Change in volume per atom and distance to the site's neighbours across point defects in crystals that contain arsenic

The change in volume per atom and distance to the site's neighbours of 14 point defects in crystals that contain arsenic were calculated with PBE in VASP 6.6.1 and are gathered in the table that follows.

| crystal | crystal structure | defect | change in volume (%) | mean distance to neighbours (Å) |
|---|---|---|---|---|
| Ga2SbAs | P-4m2 | Si-doped, cell of 32 atoms | 0.31 | 2.5497 |
| Ga4InAs5 | R3m | Sn-doped, cell of 30 atoms | 2.39 | 2.6924 |
| Ga4AsPN2 | P3m1 | 6.25% Cd | 1.03 | 2.3144 |
| AlInSbAs | Pmm2 | 25% Cd | 2.19 | 2.7168 |
| Al2Ga3As5 | R3m | 20% Sn | 4.76 | 2.6944 |
| VInCd2As4 | I-4 | Mg-doped, cell of 32 atoms | -0.37 | 2.6434 |
| GaInAs2 | P-4m2 | Sn-doped, cell of 32 atoms | 2.24 | 2.7045 |
| Ga4InAs3P2 | R3m | Ge-doped, cell of 40 atoms | -0.34 | 2.5021 |
| InAs | zinc blende | 6.25% Mg | -0.58 | 2.6278 |
| GaAs | wurtzite | Pb-doped, cell of 36 atoms | 2.98 | 2.7473 |
| Ga4SbAs3 | R3m | 6.25% Sn | 2.41 | 2.7439 |
| AlInAs2 | R3m | 7.14% Sn | 1.69 | 2.7171 |
| SrAuAs | Cmcm | Sn-doped, +3% biaxial strain in the (10-10) plane, cell of 24 atoms | 0.31 | 2.7034 |
| AlCuAsBr | I2_12_12_1 | 12.5% Pb, −1.6% biaxial strain in the (001) plane | 7.59 | 3.0395 |

On the whole, the distance to the site's neighbours follows the change in volume per atom. Where the change in volume per atom is larger, the distance to the site's neighbours is usually larger too. Among the crystals that break the pattern are Ga4AsPN2 with 6.25% Cd and Mg-doped VInCd2As4, where a larger change in volume per atom for Ga4AsPN2 with 6.25% Cd (1.03 % against -0.37 %) goes with a smaller distance to the site's neighbours (2.3144 Å against 2.6434 Å). Al2Ga3As5 with 20% Sn and AlInAs2 with 7.14% Sn likewise run against the tendency, since Al2Ga3As5 with 20% Sn combines the larger change in volume per atom of the two, 4.76 % versus 1.69 %, with a distance to the site's neighbours of 2.6944 Å that is smaller than the 2.7171 Å found for AlInAs2 with 7.14% Sn. Of the crystals in the table, AlCuAsBr with 12.5% Pb has the largest distance to the site's neighbours, at 3.0395 Å, and Ga4AsPN2 with 6.25% Cd has the smallest, at 2.3144 Å.